**Calculated ionisation energy and band gap of films with (001) faces**

The table below gives the ionisation energy and band gap of 10 films with (001) faces, which I calculated with PBE in PySCF 2.15.1.

```
crystal        crystal structure                     film  ionisation energy (eV)  band gap (eV)
EuS(001)               rock salt                    5.8 Å                    2.92          0.315
Sr3Mn2O5(001)                  –  13 Å, Mn at the surface                    5.08          0.652
SnS2(001)                  Fd-3m                    7.9 Å                    6.11          0.907
Mg2TeSe(001)                   –  12 Å, Se at the surface                    4.97          0.925
Ge(001)                  diamond          8.6 Å, H-capped                    4.49          1.139
PbS(001)               rock salt                   12.0 Å                    4.49          1.356
BaS(001)               rock salt                   19.3 Å                    4.16          2.152
SrO(001)                       –  13 Å, Sr at the surface                    3.50          2.721
KNa2F3(001)                    –   8 Å, Na at the surface                    6.52          4.675
Rb2KF3(001)                    –   8 Å, Rb at the surface                    5.35          4.873
```

I find the largest value of ionisation energy for KNa2F3(001), 6.52 eV, and the smallest for EuS(001), 2.92 eV. In this set, knowing the ionisation energy of a crystal tells little about its band gap.